The table below lists the Debye temperature, Poisson's ratio and shear modulus of 13 crystals that contain oxygen, all calculated with SevenNet-0 in SevenNet.

| crystal | structure | elastic Debye temperature (K) | Poisson's ratio | shear modulus (GPa) |
|---|---|---|---|---|
| RuPbO3 | cubic perovskite | 209.6 | 0.445 | 19.33 |
| Sr2ZrTaO6 | P4/mmm | 460.5 | 0.306 | 71.45 |
| Ba3Al2SnO8 | Cm | 384.1 | 0.209 | 47.32 |
| YNbO4 | C2/c | 441.1 | 0.328 | 50.82 |
| BaSrHfSnO6 | P2/m | 469.4 | 0.261 | 84.89 |
| Hf2GeSnO8 | Pmmn | 491.6 | 0.292 | 89.59 |
| Sr2CuAsO6 | Fm-3m | 437.7 | 0.310 | 51.68 |
| MgO | rock salt | 778.9 | 0.224 | 87.87 |
| HfTiPb2O6 | P4mm | 306.0 | 0.311 | 43.05 |
| NbVSn2O8 | Immm | 470.9 | 0.343 | 60.84 |
| HfO2 | Pca2_1 | 462.9 | 0.284 | 101.18 |
| AlHO2 | Pnma | 969.2 | 0.215 | 110.18 |
| LuGa3O6 | Cm | 410.3 | 0.334 | 52.46 |

The values of shear modulus span the interval between RuPbO3, at 19.33 GPa, and AlHO2, at 110.18 GPa. Crystals with a higher shear modulus tend to have a higher Debye temperature as well, although the relation is not strict.

The comparison of HfO2 with MgO runs against this pattern. Although HfO2 has a higher shear modulus (101.18 GPa versus 87.87 GPa), its Debye temperature of 462.9 K is lower than that of MgO (778.9 K). The same kind of departure appears when LuGa3O6 is compared with YNbO4. At 52.46 GPa, the shear modulus of LuGa3O6 is higher than that of YNbO4, which is 50.82 GPa, but the Debye temperature of LuGa3O6, at 410.3 K, is lower than the value of 441.1 K for YNbO4. These calculations say nothing about whether every crystal listed can actually be made, and some exist only on paper.